## Computed minimum direct gaps in crystals that contain sulfur

For this exercise I calculated the minimum direct gaps of 15 crystals that contain sulfur with HSE06, running the unnamed code, and collected the results in the table below. Before these calculations, I relaxed the crystal structures with a different method, PBE+D3(BJ). Only the mean atomic mass is not a calculated result here. The formula determines it.

```json
[
  {"crystal": "Bi4Te3S3", "structure": "R3m", "minimum direct gap (eV)": 0.544, "mean atomic mass (u)": 131},
  {"crystal": "WTeS", "structure": "Cm", "minimum direct gap (eV)": 1.876, "mean atomic mass (u)": 114},
  {"crystal": "HfPt3S8", "structure": "C2/m", "minimum direct gap (eV)": 1.808, "mean atomic mass (u)": 85},
  {"crystal": "Mo2TeSe2S", "structure": "P3m1", "minimum direct gap (eV)": 1.953, "mean atomic mass (u)": 85},
  {"crystal": "WMoSe2S2", "structure": "Pm", "minimum direct gap (eV)": 1.711, "mean atomic mass (u)": 84},
  {"crystal": "HfSn2Se3S3", "structure": "P3m1", "minimum direct gap (eV)": 1.877, "mean atomic mass (u)": 83},
  {"crystal": "HfS2", "structure": "CdI2 type", "minimum direct gap (eV)": 2.693, "mean atomic mass (u)": 81},
  {"crystal": "PtSnS4", "structure": "P2/m", "minimum direct gap (eV)": 1.757, "mean atomic mass (u)": 74},
  {"crystal": "HfSnS4", "structure": "P-3m1", "minimum direct gap (eV)": 2.455, "mean atomic mass (u)": 71},
  {"crystal": "MoSeS", "structure": "P6_3mc", "minimum direct gap (eV)": 2.096, "mean atomic mass (u)": 69},
  {"crystal": "WMoS4", "structure": "C2/m", "minimum direct gap (eV)": 2.119, "mean atomic mass (u)": 68},
  {"crystal": "ZrSnS4", "structure": "P-3m1", "minimum direct gap (eV)": 2.336, "mean atomic mass (u)": 56},
  {"crystal": "ZrS2", "structure": "CdI2 type", "minimum direct gap (eV)": 2.268, "mean atomic mass (u)": 52},
  {"crystal": "Ag2SO4", "structure": "Fddd", "minimum direct gap (eV)": 3.214, "mean atomic mass (u)": 45},
  {"crystal": "Na2SO4", "structure": "Fddd", "minimum direct gap (eV)": 7.078, "mean atomic mass (u)": 20}
]
```

No crystal in the table has a minimum direct gap above that of Na2SO4 (7.078 eV) or below that of Bi4Te3S3 (0.544 eV). Crystals with a higher mean atomic mass mostly have a smaller minimum direct gap. Among the exceptions I count Mo2TeSe2S and PtSnS4. Here the crystal with the higher mean atomic mass, Mo2TeSe2S (85 u against 74 u), has the larger minimum direct gap (1.953 eV against 1.757 eV).